Calculations with PBE in Quantum ESPRESSO provided the band gap and mean nearest-neighbour distance of 9 single layers, which are presented in the following table.

| crystal | band gap (eV) | mean nearest-neighbour distance (Å) |
|---|---|---|
| VCl3 | 0.00 | 2.39 |
| ZrHfTe2S2 | 0.00 | 2.67 |
| TiPdMoSe6 | 0.00 | 2.53 |
| BAs | 0.76 | 1.96 |
| Mo2Se3S | 1.50 | 2.48 |
| MgI2 | 3.65 | 2.95 |
| VRhGeSnTe6 | 0.00 | 2.68 |
| Ta3Se5S | 0.00 | 2.55 |
| Ga6Te2SeS3 | 1.35 | 2.47 |

For the crystals listed, mean nearest-neighbour distance and band gap appear to be unrelated, at least in any clear way. MgI2 shows the largest mean nearest-neighbour distance in the set, 2.95 Å, while the smallest mean nearest-neighbour distance, 1.96 Å, is found for BAs.